# Crystals that contain nickel: maximum atomic spin moment and Fermi velocity

Consider 9 crystals that contain nickel. For each of them, maximum atomic spin moment and Fermi velocity were calculated with AM05, using VASP, and the results are collected in the table. The crystal structures used here had previously been relaxed with PBE.

```
crystal,structure,max. spin moment of an atom (μB),mean Fermi velocity (×10⁵ m/s)
MnInNi2,Heusler,3.55,4.643
Al2CoNi,P4/mmm,0.45,4.184
MnGaNi2,I4/mmm,3.29,4.184
CoNiPt2,Pmmm,1.96,3.062
NiPdRu,Fmm2,0.00,2.748
NiAgRu,Fmm2,0.53,2.353
Ni2Pd,Immm,0.75,2.275
NiPd,C2/m,0.81,2.234
MnFeNi2,C2/m,2.15,2.132
```

Plotted against each other, maximum atomic spin moment and Fermi velocity would show no clear trend in this table. Averaged over the 3 crystals that contain palladium, the Fermi velocity comes to 2.419 ×10⁵ m/s, compared with 3.426 ×10⁵ m/s for the rest. The Fermi velocity ranges from 2.132 ×10⁵ m/s for MnFeNi2 up to 4.643 ×10⁵ m/s for MnInNi2.